**Calculated mean nearest-neighbour distance and density of states near the Fermi level of crystals that contain nickel**

Listed below are 12 crystals that contain nickel with their mean nearest-neighbour distance and density of states near the Fermi level, as obtained from vdW-DF3-opt1 calculations in Quantum ESPRESSO.

\begin{tabular}{lrrr}
\hline
crystal & structure & mean nearest-neighbour distance (Å) & DOS within 0.2 eV of the Fermi level (states/eV per atom) \\
\hline
CoNiPd2Si4 & Pm & 2.3260 & 0.3 \\
NiPd2IrSi4 & Pm & 2.3757 & 0.2 \\
NiPd2RuSi4 & Pm & 2.3818 & 0.2 \\
Al2Ni3Cu & P4/mmm & 2.4470 & 0.5 \\
AlNi & CsCl type & 2.4833 & 0.4 \\
V3Ni2 & I4/mmm & 2.4899 & 0.9 \\
ZrAlNi2 & P6\_3/mmc & 2.5005 & 0.7 \\
Al3Ni2Rh & P-3m1 & 2.5132 & 0.5 \\
ZrNiGe2 & P4/nmm & 2.5566 & 0.6 \\
TaAlNi2 & Heusler & 2.5699 & 0.6 \\
NiW & Pmma & 2.5889 & 0.8 \\
ZrNi2Sn & P6\_3/mmc & 2.5972 & 0.7 \\
\hline
\end{tabular}

In general, a higher density of states near the Fermi level goes with a larger mean nearest-neighbour distance in this table, although the relation does not hold for every pair. One deviation is found for V3Ni2 and TaAlNi2. The density of states near the Fermi level is 0.9 states/eV per atom for V3Ni2 and 0.6 states/eV per atom for TaAlNi2, while the mean nearest-neighbour distance is 2.4899 Å and 2.5699 Å, so the mean nearest-neighbour distance of V3Ni2 is smaller despite its higher density of states near the Fermi level. At the upper end of the range of mean nearest-neighbour distance lies ZrNi2Sn with 2.5972 Å. At the lower end lies CoNiPd2Si4 with 2.3260 Å.